For 7 films with (110) faces, we calculated the band gap, electron affinity and ionisation energy with LDA, using GPAW 26.7.0. The results are collected in the table. Before these calculations, the structures had been relaxed with another method, PBEsol.

```
crystal       crystal structure              film  band gap (eV)  electron affinity (eV)  ionisation energy (eV)
SiGe(110)           zinc blende  11.8 Å, H-capped            1.0                   3.484                    4.48
Pb2SeS(110)                P4mm            12.3 Å            1.0                   3.576                    4.57
InAs(110)           zinc blende             6.4 Å            0.4                   4.658                    5.03
SiC(110)            zinc blende  10.8 Å, H-capped            1.7                   3.509                    5.25
SnS(110)                   Pnma             3.8 Å            0.8                   4.532                    5.34
MgCdTe2(110)              I-42d             4.6 Å            2.5                   3.362                    5.84
GaN(110)            zinc blende             4.8 Å            1.3                   4.605                    5.89
```

With 2.5 eV, the band gap of MgCdTe2(110) is the largest in this table. The band gap of InAs(110), 0.4 eV, is the smallest. The band gap and the electron affinity tend to move in opposite directions in this table, although not every pair of crystals follows the pattern. One exception is GaN(110), whose band gap of 1.3 eV is larger than the 1.0 eV of SiGe(110), whilst its electron affinity, 4.605 eV, is larger than 3.484 eV.